The 13 point defects in crystals that contain tellurium in the table below are compared by their distance to the site's neighbours and change in volume per atom, which were computed with VASP at the rev-vdW-DF2 level.

```
crystal     crystal structure                      defect  mean distance to neighbours (Å)  change in volume (%)
Mo2Te3S                  Imm2                    16.7% Bi                            2.901                   0.9
Ga8Te3Se5                P3m1                    6.67% Sb                            2.624                   0.4
MoTeS                   P-6m2   P-doped, cell of 24 atoms                            2.466                  −1.1
Sb4Te5Se                  R3m                    6.67% As                            2.781                  −1.8
GaGe2SbTe5               P3m1  Hg-doped, cell of 36 atoms                            3.098                  −0.8
Mo4Te5S3                   Cm  Sb-doped, cell of 24 atoms                            2.750                   0.2
MoTeSe                     Pm                    12.5% Sb                            2.767                  −0.5
W3MoTe8                 P-6m2   V-doped, cell of 36 atoms                            2.695                  −0.3
TiWTe4                  P-6m2                    6.25% Bi                            3.027                   0.0
WMoTe4                  P-3m1                    16.7% Sc                            2.840                   1.2
Ge2As2Te5               P-3m1                    12.5% Si                            2.905                  −1.2
GeSb2Te4                  R3m  Si-doped, cell of 28 atoms                            2.978                  −2.0
GeSnTeS                   R3m  In-doped, cell of 28 atoms                            2.970                   0.5
```

At 1.2 %, the change in volume per atom of WMoTe4 with 16.7% Sc is the largest in the table, whereas Si-doped GeSb2Te4 has the smallest change in volume per atom, with −2.0 %. In this table, the change in volume per atom and the distance to the site's neighbours do not seem to be related in any clear way.